For this exercise we computed the gap between filled and empty levels and defect formation energy of 8 point defects in crystals that contain molybdenum with PBEsol, using GPAW, and collected the results in the following table.

```
crystal	crystal structure	defect	gap between filled and empty levels (eV)	defect formation energy (eV)
MoPO5	P4/n	Mo vacancy, cell of 27 atoms	0.3	9.734
MoPbO4	I4_1/a	Pb vacancy, cell of 23 atoms	0.5	5.067
WMo2Se6	–	Mo-on-Se antisite (next to 2 Mo and 1 W), sheet, cell of 27 atoms	0.1	5.396
W2MoSi6	C222	Si-on-Mo antisite, cell of 36 atoms	0.0	4.684
WMoPb2O8	I-4	O vacancy (next to 1 W), cell of 23 atoms	1.0	4.963
WMoSi4	P2	W-on-Mo antisite (site 2 of 3), cell of 36 atoms	0.0	0.602
MoSi2	P6_222	Mo vacancy, cell of 26 atoms	0.0	3.196
MoS2	–	Mo vacancy, sheet, cell of 35 atoms	0.1	4.675
```

The defect formation energy is highest for the Mo vacancy in MoPO5, at 9.734 eV, and lowest for the W-on-Mo antisite in WMoSi4, at 0.602 eV. There is a general tendency in the table for the defect formation energy to increase as the gap between filled and empty levels increases. Not every pair follows the trend. Compare the O vacancy in WMoPb2O8 and the Mo vacancy in MoPO5: the gap between filled and empty levels is 1.0 eV for the O vacancy in WMoPb2O8 and 0.3 eV for the Mo vacancy in MoPO5, while the defect formation energy is 4.963 eV and 9.734 eV, so here the defect formation energy is lower for the crystal whose gap between filled and empty levels is larger. Averaged over the 3 crystals that contain silicon, the defect formation energy comes to 2.827 eV, compared with 5.967 eV for the rest of the table. All defects here are neutral, and their energies refer to atoms exchanged with the pure elements.